The table lists the substitution energy and change in volume per atom of 12 indium-doped crystals. All values were calculated with SevenNet-l3i5 in SevenNet.

```
crystal     crystal structure                                                             defect  substitution energy (eV)  change in volume (%)
Ga5Pd                  I4/mcm                                         In-doped, cell of 24 atoms                       2.2                  4.73
Mg3ZnO4                  C2/m                                         In-doped, cell of 32 atoms                       2.0                  3.51
Si4GeSnC4                  Cm                                         In-doped, cell of 30 atoms                       1.5                  2.58
Si3Ge2                   C2/m                                         In-doped, cell of 30 atoms                       0.7                  1.80
Zn3Hg3SeS5               P3m1                                         In-doped, cell of 36 atoms                       0.4                  1.63
AlGaAsP                  Pmm2                                         In-doped, cell of 32 atoms                       0.8                  1.60
TaMo3N4                 P-3m1                                         In-doped, cell of 32 atoms                       2.3                  1.31
Si6GeC                   P3m1                                         In-doped, cell of 32 atoms                       1.3                  0.65
SiGeSn2                  P3m1                                         In-doped, cell of 32 atoms                       0.3                  0.10
CdS                      Imm2  In-doped, −1% biaxial strain in the (110) plane, cell of 32 atoms                       0.1                 -0.04
PbO2                     Pa-3                                         In-doped, cell of 24 atoms                      -0.6                 -0.38
PbS                 rock salt                                         In-doped, cell of 32 atoms                       0.4                 -1.15
```

Crystals with a higher substitution energy mostly have a larger change in volume per atom as well. In-doped TaMo3N4 and In-doped Si4GeSnC4 go against this trend. In-doped TaMo3N4 has the higher substitution energy of the two, 2.3 eV against 1.5 eV. Yet its change in volume per atom is smaller: 1.31 % against 2.58 %.

This is not the only exception. For In-doped Si6GeC and In-doped Zn3Hg3SeS5, the substitution energy is 1.3 eV and 0.4 eV, so In-doped Si6GeC has the higher substitution energy. The change in volume per atom is 0.65 % for In-doped Si6GeC and 1.63 % for In-doped Zn3Hg3SeS5, so the change in volume per atom of In-doped Si6GeC is smaller. Among these crystals, 3 contain sulfur. Their mean change in volume per atom is 0.15 %. For the rest it is 1.77 %.